## Calculated density, band gap and density of states near the Fermi level for crystals that contain strontium

The 16 crystals that contain strontium in the table come with their density, band gap and density of states near the Fermi level. These are r2SCAN results from GPAW 26.7.0. The mean atomic mass follows directly from each formula.

| crystal | structure | density (g/cm³) | band gap (eV) | mean atomic mass (u) | DOS within 0.2 eV of the Fermi level (states/eV per atom) |
|---|---|---|---|---|---|
| SrMg | CsCl type | 2.51 | 0.000 | 55.96 | 0.88 |
| SrNi2Ge2 | I4/mmm | 6.52 | 0.000 | 70.05 | 0.58 |
| SrSi2 | P6/mmm | 3.48 | 0.000 | 47.93 | 0.57 |
| SrPd2Ge2 | I4/mmm | 7.42 | 0.000 | 89.14 | 0.52 |
| SrGeS3 | cubic perovskite | 3.88 | 0.000 | 51.29 | 0.46 |
| SrCu5 | P6/mmm | 7.08 | 0.000 | 67.56 | 0.45 |
| Sr2Pd4SbAs2P | P4mm | 7.37 | 0.000 | 90.35 | 0.41 |
| SrZrPI | R3m | 5.06 | 0.000 | 84.18 | 0.38 |
| SrIn2Si2 | I4/mmm | 5.09 | 0.000 | 74.69 | 0.38 |
| SrPd2Sb2 | I4/mmm | 7.58 | 0.000 | 108.80 | 0.37 |
| SrAg2Ge2 | I4/mmm | 6.93 | 0.000 | 89.72 | 0.29 |
| Sr2HfRuO6 | I4/m | 7.09 | 0.000 | 55.08 | 0.28 |
| Sr3Hf3In2C2 | P-4m2 | 7.50 | 0.000 | 105.20 | 0.25 |
| SrSi2Ge2 | P-3m1 | 4.17 | 0.000 | 57.81 | 0.22 |
| SrCu4CS | P-6m2 | 5.26 | 0.000 | 55.12 | 0.22 |
| SrSi2 | R-3m | 3.19 | 0.000 | 47.93 | 0.17 |

In this table, mean atomic mass and density tend to rise together. Compare SrZrPI (mean atomic mass 84.18 u, density 5.06 g/cm³) with Sr2HfRuO6 (mean atomic mass 55.08 u, density 7.09 g/cm³). Here the crystal with the higher mean atomic mass has the lower density. Density is the mean atomic mass divided by the volume per atom. For SrZrPI, the mean atomic mass is larger than for Sr2HfRuO6. But the volume per atom is also larger: 27.7 Å³ against 12.9 Å³. That difference in volume is why SrZrPI ends up less dense. The tendency also fails for SrMg and SrGeS3. SrMg has a higher mean atomic mass than SrGeS3 (55.96 u vs. 51.29 u). Its density, however, is lower than that of SrGeS3 (2.51 g/cm³ vs. 3.88 g/cm³). Why is SrMg less dense than SrGeS3 when its atoms are heavier? Its atoms take up more room. The volume per atom is 37.1 Å³ for SrMg and 21.9 Å³ for SrGeS3. Since density is mass over volume per atom, that is the full explanation. SrMg has a mean atomic mass of 55.96 u and SrCu4CS one of 55.12 u. Their density values, 2.51 g/cm³ and 5.26 g/cm³, lie well apart. Among the entries, 3 contain palladium. Their density averages 7.46 g/cm³, while the other crystals average 5.21 g/cm³. The highest density in the table belongs to SrPd2Sb2, at 7.58 g/cm³. The lowest belongs to SrMg, at 2.51 g/cm³.